### Calculated mean nearest-neighbour distance and lattice parameter b of crystals of space group Pnc2 that contain oxygen

The mean nearest-neighbour distance and lattice parameter b of 8 crystals of space group Pnc2 that contain oxygen are collected here. Each value is the result of a calculation with PBE in GPAW 26.7.0.

| crystal | mean nearest-neighbour distance (Å) | b (Å) |
|---|---|---|
| SnSiO4 | 1.802 | 4.519 |
| SiGeO4 | 1.805 | 4.254 |
| WSiO4 | 1.816 | 4.283 |
| TiGeO4 | 1.890 | 4.518 |
| HfGeO4 | 1.901 | 4.814 |
| GeSnO4 | 1.922 | 4.604 |
| HfTiO4 | 1.926 | 4.789 |
| HfSnO4 | 2.055 | 4.897 |

Where the lattice parameter b is larger, the mean nearest-neighbour distance is mostly larger too. Compare SnSiO4 with WSiO4. With 4.519 Å against 4.283 Å, SnSiO4 has the larger lattice parameter b. Its mean nearest-neighbour distance, however, is smaller, at 1.802 Å against 1.816 Å. HfSnO4 has the largest mean nearest-neighbour distance in the table, 2.055 Å. The smallest mean nearest-neighbour distance belongs to SnSiO4, at 1.802 Å.